### Point defects in crystals that contain oxygen: distance to the site's neighbours and gap between filled and empty levels from calculations

Each row is one of 14 point defects in crystals that contain oxygen, and the columns give the distance to the site's neighbours and gap between filled and empty levels. The numbers are calculated, using PBEsol as implemented in the unnamed code.

```
crystal,crystal structure,defect,mean distance to neighbours (Å),gap between filled and empty levels (eV)
CaSnO3,R-3,12.5% Ga,2.032,0.000
Ba2ZrTiO6,P4mm,"F-doped, cell of 40 atoms",2.234,0.000
K3Ta2NbO9,P4/mmm,"F-doped, cell of 60 atoms",2.179,0.000
InAgO2,R-3m,"Sn-doped, cell of 28 atoms",2.105,0.000
MgAl2O4,spinel,"P-doped, cell of 56 atoms",2.335,0.000
ZrO2,P2_1/c,"Ca-doped, cell of 24 atoms",2.319,0.131
Y2Si2O7,P2_1/m,"B-doped, cell of 44 atoms",1.477,0.371
HfO2,P4_2/nmc,25% Fe,1.798,0.423
SiGeO4,C222_1,"Sb-doped, cell of 24 atoms",1.983,0.431
SrO2,Cmcm,"La-doped, cell of 36 atoms",2.462,0.947
CaTa4O11,P6_322,"V-doped, cell of 32 atoms",1.911,2.115
ZnGa2O4,spinel,"Cd-doped, cell of 56 atoms",2.109,2.376
Al4Bi2O9,Pbam,"Sb-doped, cell of 30 atoms",2.116,2.639
AlBiO3,R3c,"In-doped, cell of 40 atoms",2.111,2.724
```

In this table there is no clear connection between the gap between filled and empty levels and the distance to the site's neighbours. The 3 crystals that contain aluminium have a mean gap between filled and empty levels of 1.788 eV. For the rest, the mean is 0.618 eV.